**Calculated degree of spin polarisation near the Fermi level and net spin moment per atom for crystals of space group I4/mmm**

None of the numbers in this table were measured. They are the degree of spin polarisation near the Fermi level and net spin moment per atom of 10 crystals of space group I4/mmm, computed with LAK in VASP 6.6.1. Before these calculations, each structure was relaxed with another method, PBEsol. The mean atomic mass was not computed in the calculations but derived from the formula.

\begin{tabular}{lrrr}
\hline
crystal & degree of spin polarisation (\%) & mean atomic mass (u) & net moment per atom (μB) \\
\hline
NbRu2N3 & 57 & 56.18 & 0.151 \\
La2CoO4 & 23 & 57.25 & 0.367 \\
FeNi2 & 58 & 57.74 & 1.414 \\
FeCo4 & 62 & 58.32 & 1.990 \\
NdMn2Si2 & 35 & 62.06 & 1.520 \\
SmMn2Si2 & 7 & 63.28 & 2.006 \\
Hf2VRu2N5 & 64 & 68.01 & 0.118 \\
BaCo2As2 & 31 & 81.01 & 0.234 \\
VPd3 & 36 & 92.55 & 0.243 \\
Ni2Pt & 68 & 104.16 & 0.634 \\
\hline
\end{tabular}

Knowing the net spin moment per atom of a crystal here tells us little about its degree of spin polarisation near the Fermi level. The highest degree of spin polarisation near the Fermi level belongs to Ni2Pt (68 %), while SmMn2Si2 has the lowest (7 %). The crystals FeCo4 and SmMn2Si2 have nearly the same net spin moment per atom, 1.990 μB and 2.006 μB, yet their degree of spin polarisation near the Fermi level differs clearly: 62 % against 7 %.